Crystals that contain cobalt and their calculated elastic constant C12 and formation energy

Here are 15 crystals that contain cobalt with their elastic constant C12 and formation energy. Every value comes from a PET-OMat-S calculation in UPET.

```
crystal             C12 (GPa)  formation energy (eV/atom)
HfCoNiRu (F-43m)          182                       -0.13
Co2NiAg (I4/mmm)          165                        0.32
CoIrW6 (Pm-3)             158                        0.08
Ta2CoW (Heusler)          149                       -0.06
Fe2Co3Ni3 (R-3m)          147                        0.06
CoNi2Cu2Pt (P3m1)         133                        0.04
Ga6CoCu (P-6m2)           127                       -0.01
Co2Cu (CdI2 type)         126                        0.08
CoPtRu2Si8 (R3m)          125                       -0.38
HfCo3 (R-3m)              122                       -0.22
Co3MoSi3Ge (R3)           110                       -0.34
Al3Co2 (P-3m1)             94                       -0.45
MnFe3Co10 (P3m1)           77                        0.04
Zr4Co4Sb3P (P-43m)         58                       -0.77
Li2FeCoP2 (P-4m2)          49                       -0.70
```

Crystals with a higher formation energy tend to have a higher elastic constant C12 as well, though not in every case. The trend fails for Co2Cu and HfCoNiRu. Co2Cu leads in formation energy, 0.08 eV/atom to -0.13 eV/atom, and yet its elastic constant C12 of 126 GPa is lower than the 182 GPa of HfCoNiRu. MnFe3Co10 and CoPtRu2Si8 likewise go against the tendency. Although MnFe3Co10 has a higher formation energy than CoPtRu2Si8 (0.04 eV/atom and -0.38 eV/atom), the elastic constant C12 of MnFe3Co10 is lower (77 GPa and 125 GPa).